Computed densities for crystals of three elements

For 10 crystals of three elements, we calculated the densities with PBEsol in VASP 6.6.1, and the results are collected in the table below. From the formula alone, the mean atomic mass is fixed, so it is not a computed result.

| crystal | density (g/cm³) | mean atomic mass (u) |
|---|---|---|
| Au2PtSb2 (P-3m1) | 12.8 | 167 |
| LaRhGe3 (I4mm) | 7.9 | 92 |
| Ga3InAs4 (P-43m) | 5.4 | 78 |
| BeGeSb2 (P-4m2) | 5.4 | 81 |
| CaZrAs2 (R-3m) | 5.2 | 70 |
| SrTiO3 (I4/mcm) | 5.2 | 37 |
| Ba2AsP3 (Pmm2) | 4.7 | 74 |
| Cs2SnBr6 (Fm-3m) | 4.5 | 96 |
| LiTi2P3 (Cmmm) | 3.4 | 33 |
| ScHO2 (P6_3/mmc) | 3.3 | 19 |

Across the table, mean atomic mass and density broadly rise together. Exceptions do occur. Cs2SnBr6 has a higher mean atomic mass than Ga3InAs4 (96 u against 78 u), yet its density is lower (4.5 g/cm³ against 5.4 g/cm³). In the comparison between Cs2SnBr6 and Ga3InAs4, the heavier atoms of Cs2SnBr6 are more than offset by the room they take up: 35.1 Å³ per atom against 23.9 Å³. Density being mean atomic mass divided by volume per atom, Cs2SnBr6 is the less dense crystal. Au2PtSb2 shows the highest density in the set, 12.8 g/cm³, and ScHO2 the lowest, 3.3 g/cm³.